# Maximum shift of a host atom, maximum gap near the Fermi level and outward shift of the neighbours of point defects in crystals that contain antimony

Below are maximum shift of a host atom, maximum gap near the Fermi level and outward shift of the neighbours of 13 point defects in crystals that contain antimony, calculated with LDA using VASP 6.6.1.

| crystal | crystal structure | defect | max. shift of a host atom (Å) | max. gap near the Fermi level (eV) | mean outward shift of neighbours (Å) |
|---|---|---|---|---|---|
| Li2TaSbO6 | R3 | Sb vacancy, cell of 39 atoms | 0.60 | 2.313 | 0.222 |
| Al3Sb2As | Imm2 | Sb-on-As antisite, cell of 30 atoms | 0.16 | 0.970 | 0.152 |
| AlSb | zinc blende | Al vacancy, cell of 31 atoms | 0.39 | 0.846 | -0.394 |
| SbAsTe2S | – | Sb vacancy, sheet, cell of 34 atoms | 0.53 | 0.825 | 0.461 |
| BiSbTeSe2 | – | Bi-on-Te antisite (next to 4 Bi and 2 Sb), sheet, cell of 20 atoms | 0.12 | 0.529 | -0.006 |
| SnBiSbS4 | – | Bi-on-Sb antisite, sheet, cell of 28 atoms | 0.12 | 0.526 | 0.056 |
| BaCa2Sb2 | P-3m1 | Sb vacancy, cell of 29 atoms | 0.13 | 0.484 | 0.022 |
| Bi3SbSe6 | – | Bi-on-Se antisite (site 6 of 6), sheet, cell of 20 atoms | 0.11 | 0.390 | -0.039 |
| AlGaSbAs | P3m1 | As-on-Sb antisite, −2% biaxial strain in the (0001) plane, cell of 36 atoms | 0.17 | 0.344 | -0.134 |
| GeBiSbTe4 | – | Ge vacancy, sheet, cell of 27 atoms | 0.31 | 0.306 | -0.292 |
| BiSb3Te6 | – | Te vacancy (site 6 of 6), sheet, cell of 19 atoms | 0.22 | 0.301 | -0.064 |
| GaAlSb2 | R3m | Sb vacancy (next to 3 Al and 1 Ga), cell of 27 atoms | 0.50 | 0.230 | -0.463 |
| Al2InSb2As | I-4m2 | As vacancy, cell of 29 atoms | 0.55 | 0.220 | -0.332 |

As a rule, the entries with a larger maximum gap near the Fermi level are also those with a larger outward shift of the neighbours. The Al vacancy in AlSb and the Bi-on-Se antisite in Bi3SbSe6 go against this: the Al vacancy in AlSb has the larger maximum gap near the Fermi level of the two (0.846 eV against 0.390 eV), yet its outward shift of the neighbours is smaller, -0.394 Å against -0.039 Å. Maximum gap near the Fermi level ranges from 0.220 eV for the As vacancy in Al2InSb2As up to 2.313 eV for the Sb vacancy in Li2TaSbO6.